Calculated maximum atomic spin moment and energy above the bulk of sheets that contain manganese

For 12 sheets that contain manganese, the maximum atomic spin moment and energy above the bulk were computed with PBE+D3(BJ) in VASP, and the results appear in the table.

```json
[
  {"crystal": "MnPbI2Cl2", "form": "single layer", "max. spin moment of an atom (μB)": 4.4, "energy above the bulk (J/m²)": 0.2},
  {"crystal": "MnZnPCl", "form": "2 layers", "max. spin moment of an atom (μB)": 4.2, "energy above the bulk (J/m²)": 0.3},
  {"crystal": "MnBi2Te4", "form": "2 layers", "max. spin moment of an atom (μB)": 4.2, "energy above the bulk (J/m²)": 0.4},
  {"crystal": "MnInBiTe4", "form": "2 layers", "max. spin moment of an atom (μB)": 4.1, "energy above the bulk (J/m²)": 0.5},
  {"crystal": "MnS2", "form": "single layer", "max. spin moment of an atom (μB)": 2.8, "energy above the bulk (J/m²)": 0.4},
  {"crystal": "MnCo2O6", "form": "single layer", "max. spin moment of an atom (μB)": 2.7, "energy above the bulk (J/m²)": 0.3},
  {"crystal": "MnAlGaSe4", "form": "single layer", "max. spin moment of an atom (μB)": 4.0, "energy above the bulk (J/m²)": 0.4},
  {"crystal": "VMn3O8", "form": "single layer", "max. spin moment of an atom (μB)": 2.9, "energy above the bulk (J/m²)": 0.3},
  {"crystal": "Mn4TeSe3", "form": "2 layers", "max. spin moment of an atom (μB)": 1.6, "energy above the bulk (J/m²)": 0.5},
  {"crystal": "MnBiSbTe4", "form": "2 layers", "max. spin moment of an atom (μB)": 4.1, "energy above the bulk (J/m²)": 0.5},
  {"crystal": "VMn2SbTe5", "form": "2 layers", "max. spin moment of an atom (μB)": 4.1, "energy above the bulk (J/m²)": 0.7},
  {"crystal": "MnGa2S4", "form": "single layer", "max. spin moment of an atom (μB)": 3.8, "energy above the bulk (J/m²)": 0.5}
]
```

Among these crystals, MnPbI2Cl2 had the largest maximum atomic spin moment, at 4.4 μB, and Mn4TeSe3 the smallest, at 1.6 μB. No clear link between the energy above the bulk and the maximum atomic spin moment emerged from these values.